### Calculated lattice parameter b and density across crystals of space group P-1 that contain arsenic

Calculations with SevenNet-0 in SevenNet 0.13.0 supply the lattice parameter b and density of the 6 crystals of space group P-1 that contain arsenic gathered in the following table. As for the mean atomic mass, it follows from the formula and involves no calculation.

| crystal | b (Å) | mean atomic mass (u) | density (g/cm³) |
|---|---|---|---|
| MgAs2H4O8 | 8.378 | 20.41 | 2.7 |
| CaAs2H4O8 | 7.987 | 21.46 | 3.1 |
| SrAs2H4O8 | 8.110 | 24.63 | 3.3 |
| LaMnCrIr2As12 | 7.387 | 89.96 | 8.0 |
| LaMnFeIr2As12 | 7.343 | 90.19 | 8.2 |
| LaMnCuIr2As12 | 7.441 | 90.64 | 8.1 |

The lattice parameter b ranges from 7.343 Å for LaMnFeIr2As12 to 8.378 Å for MgAs2H4O8. Where the lattice parameter b is larger, the density is usually lower. Against this tendency, SrAs2H4O8 has a larger lattice parameter b than CaAs2H4O8 (8.110 Å against 7.987 Å) but a higher density (3.3 g/cm³ against 3.1 g/cm³). Down the series MgAs2H4O8 8.378 Å, CaAs2H4O8 7.987 Å, SrAs2H4O8 8.110 Å, the lattice parameter b neither rises nor falls all the way. Among the 3 crystals that contain lanthanum, the mean lattice parameter b is 7.390 Å, compared with 8.158 Å for the remaining ones.